We look at the lattice parameter c and c-axis lattice thermal conductivity at 300 K of 10 crystals of space group P4/nmm. The numbers are calculated, not measured. The method is PET-OMat-S+D3(BJ), and the program is UPET 0.3.1.

```
crystal   c (Å)  c-axis lattice thermal conductivity at 300 K (W/(m K))
CsMgSb   8.8168                                                    0.94
CsCdP    8.4749                                                    0.95
NaMgSb   7.5411                                                    1.70
KLiSe    7.1201                                                    2.65
LaSCl    7.6063                                                    2.62
RbMgSb   8.4198                                                    1.69
KMgSb    8.1241                                                    1.79
KCdP     7.6356                                                    1.63
RbCdP    7.9711                                                    1.44
LaSF     6.9658                                                    4.69
```

Look at the lattice parameter c and the c-axis lattice thermal conductivity at 300 K side by side. Where the lattice parameter c is larger, the c-axis lattice thermal conductivity at 300 K is mostly lower. One exception is RbMgSb against RbCdP. RbMgSb has the larger lattice parameter c (8.4198 Å against 7.9711 Å). Yet its c-axis lattice thermal conductivity at 300 K is higher: 1.69 W/(m K) against 1.44 W/(m K).